Calculated band gap and lattice parameter a of crystals of space group I4_1/amd that contain silver

The table lists the calculated band gap and lattice parameter a of 10 crystals of space group I4_1/amd that contain silver, obtained with r2SCAN in the unnamed plane-wave code.

```
crystal  band gap (eV)  a (Å)
AlAg              0.00  4.002
AgPt              0.00  4.090
TiAg              0.00  4.165
LuAgO2            0.31  4.504
NdAgO2            0.00  4.659
CaAg2O2           1.65  5.482
SrAg2O2           1.79  5.613
Ag2PbO2           1.23  5.622
BaAg2O2           2.17  5.856
SrAg2S2           2.49  6.100
```

The crystals with a larger lattice parameter a mostly also have a larger band gap. One exception is NdAgO2, whose lattice parameter a (4.659 Å) is larger than that of LuAgO2 (4.504 Å) while its band gap (0.00 eV) is smaller than that of LuAgO2 (0.31 eV). Going down the group in CaAg2O2 1.65 eV, SrAg2O2 1.79 eV, BaAg2O2 2.17 eV, with only one element replaced, the band gap increases throughout.